# Point defects in crystals that contain silicon: defect formation energy and maximum atomic spin moment from calculations

Each row is one of 7 point defects in crystals that contain silicon, and the columns give the defect formation energy and maximum atomic spin moment. The numbers are calculated, using PBE as implemented in VASP.

| crystal | crystal structure | defect | defect formation energy (eV) | max. spin moment of an atom (μB) |
|---|---|---|---|---|
| SiO2 | C222_1 | Si vacancy, cell of 35 atoms | 7.23 | 0.8 |
| Si2GeN4 | P1 | N vacancy (site 8 of 16), cell of 27 atoms | 4.15 | 0.2 |
| Si3Ge3N8 | P-6 | N vacancy (next to 3 Si), cell of 27 atoms | 5.41 | 0.1 |
| Si2GeO6 | C2 | F interstitial, cell of 37 atoms | 0.51 | 0.4 |
| SiSnC2 | P-4m2 | Si vacancy, cell of 31 atoms | 7.34 | 0.2 |
| Si4Ge3Sn | Pm | Si interstitial, +0.75% biaxial strain in the (100) plane, cell of 33 atoms | 2.88 | 0.0 |
| V3Co2NiSi3 | P3m1 | Si vacancy (next to 1 Co and 3 Ni), cell of 35 atoms | 3.98 | 0.5 |

In this table there is no clear connection between the maximum atomic spin moment and the defect formation energy. If we split the table, the 4 crystals that contain germanium average 0.2 μB in maximum atomic spin moment, and the others average 0.5 μB.